This section looks at 12 point defects in crystals that contain gallium. For each of them, the outward shift of the neighbours and maximum shift of a host atom were calculated with PBE, using the unnamed plane-wave code.

```
crystal      crystal structure                                                                                         defect  mean outward shift of neighbours (Å)  max. shift of a host atom (Å)
GaInCdSe4                  I-4                                                            In-on-Cd antisite, cell of 35 atoms                                  0.04                          0.044
AlGaIn2N4                 P3m1                                                            Al-on-Ga antisite, cell of 32 atoms                                 -0.05                          0.056
AlGaCu2O4                P-3m1                                                                   Cu vacancy, cell of 31 atoms                                  0.05                          0.060
Ga3AsP2                     Cm                                               P-on-As antisite (site 2 of 2), cell of 36 atoms                                 -0.07                          0.072
Al4GaAs4P                  R3m                                                             Ga-on-P antisite, cell of 40 atoms                                  0.10                          0.127
Ga2In2SbAs3                R3m                                    Ga-on-As antisite (next to 3 Ga and 1 In), cell of 32 atoms                                 -0.06                          0.145
AlGa2N3                 P6_3mc                                                                   Al vacancy, cell of 47 atoms                                  0.25                          0.284
Ga3As2P                   P3m1  Ga vacancy (next to 1 As and 3 P), +0.5% biaxial strain in the (0001) plane, cell of 23 atoms                                 -0.13                          0.298
GaAlAs2                    R3m                                           As vacancy (next to 3 Al and 1 Ga), cell of 63 atoms                                 -0.24                          0.349
GaB5As6                     Cm                                                      B vacancy (site 3 of 5), cell of 35 atoms                                 -0.07                          0.385
Ga2AsN                      Cm                                                     As vacancy (site 1 of 4), cell of 31 atoms                                 -0.33                          0.544
Ga3In2Sb5                  R3m                                                     Sb vacancy (site 2 of 5), cell of 29 atoms                                 -0.38                          0.620
```

The maximum shift of a host atom ranges from 0.044 Å for the In-on-Cd antisite in GaInCdSe4 up to 0.620 Å for the Sb vacancy in Ga3In2Sb5. Crystals with a larger outward shift of the neighbours mostly have a smaller maximum shift of a host atom, although this is a tendency and not a strict rule. The Al vacancy in AlGa2N3 and the Al-on-Ga antisite in AlGaIn2N4 go against this tendency. The Al vacancy in AlGa2N3 has the larger outward shift of the neighbours of the two (0.25 Å against -0.05 Å), but its maximum shift of a host atom (0.284 Å) is larger than that of the Al-on-Ga antisite in AlGaIn2N4 (0.056 Å).